For 18 crystals of space group R-3, the mean nearest-neighbour distance and density are given in the following table. The values were obtained from calculations with GFN1-xTB in tblite. No calculation is needed for the mean atomic mass, since it follows from the formula of each crystal.

```
crystal   mean nearest-neighbour distance (Å)  density (g/cm³)  mean atomic mass (u)
C                                       1.499            3.684                    12
LiMo6S8                                 2.505            5.127                    56
AlGa3O6                                 1.930            5.336                    33
Ge                                      2.461            5.378                    73
AgMo6S8                                 2.530            5.466                    63
Mo6SnS8                                 2.542            5.617                    63
TlMo6S8                                 2.549            5.641                    69
Mo6SbS8                                 2.547            5.722                    64
Ga2O3                                   1.902            5.784                    37
Mo6PbS8                                 2.555            5.800                    69
Ga3InO6                                 1.944            6.325                    42
LiMo6Se8                                2.617            6.553                    81
NaMo6Se8                                2.633            6.734                    82
TlMo6Se8                                2.674            6.802                    94
NbRu3O8                                 1.985            7.353                    44
InMo6Se8                                2.601            7.359                    88
PdPt3Se8                                2.404            9.236                   110
LiW6Se8                                 2.542            9.852                   116
```

The largest mean nearest-neighbour distance in the table is found for TlMo6Se8 (2.674 Å), and the smallest mean nearest-neighbour distance for C (1.499 Å). A higher mean atomic mass mostly goes with a larger mean nearest-neighbour distance in this table, but not in every case. Not all crystals follow the trend, as PdPt3Se8 and TlMo6S8 show. The mean atomic mass is higher for PdPt3Se8 (110 u versus 69 u), but the mean nearest-neighbour distance of PdPt3Se8, 2.404 Å, is smaller than that of TlMo6S8, 2.549 Å. A second case of this kind is given by LiW6Se8 and LiMo6Se8. The mean atomic mass is 116 u for LiW6Se8 and 81 u for LiMo6Se8, so it is higher for LiW6Se8. The mean nearest-neighbour distance, however, is 2.542 Å for LiW6Se8 and 2.617 Å for LiMo6Se8, which means that it is smaller for LiW6Se8.